Below are minimum direct gaps of 16 crystals that contain hafnium, calculated with rSCAN using GPAW. The crystal structures used here were relaxed with r2SCAN first. Mean atomic masses are from the formulas, not from the runs.

| crystal | structure | minimum direct gap (eV) | mean atomic mass (u) |
|---|---|---|---|
| Hf3Ge3N8 | P-6 | 2.039 | 61.8 |
| BaCaHf2O6 | Pmm2 | 4.469 | 63.0 |
| CaZrHfPbO6 | F-43m | 3.702 | 61.3 |
| HfPbO3 | P4mm | 3.035 | 86.7 |
| SrCaZrHfO6 | F-43m | 4.060 | 49.3 |
| Li2HfN2 | P-3m1 | 3.149 | 44.1 |
| BaCaZrHfO6 | F-43m | 3.959 | 54.3 |
| Ba3SrHf2O8 | Amm2 | 4.110 | 70.3 |
| Zr3HfO8 | Pmm2 | 4.766 | 48.3 |
| NaHfTiBiO6 | F-43m | 1.776 | 55.4 |
| ZrHfPb2O6 | P4mm | 2.914 | 78.0 |
| HfTiS4 | Cmmm | 0.179 | 59.1 |
| HfSi3O8 | Fmm2 | 5.460 | 32.6 |
| HfSiC2 | R3m | 1.581 | 57.6 |
| Ba2ZrHfO6 | P4/mmm | 3.939 | 64.0 |
| BaHf2PbO6 | Pmm2 | 4.211 | 79.8 |

There is no clear relation between the mean atomic mass and the minimum direct gap in this table. Mean minimum direct gap: 3.867 eV for the 12 crystals that contain oxygen, 1.737 eV for the others.

The mean atomic mass of Hf3Ge3N8 and BaCaHf2O6 is nearly the same, 61.8 u vs 63.0 u, while the minimum direct gap is 2.039 eV vs 4.469 eV. HfSi3O8 has the largest minimum direct gap (5.460 eV), HfTiS4 the smallest (0.179 eV).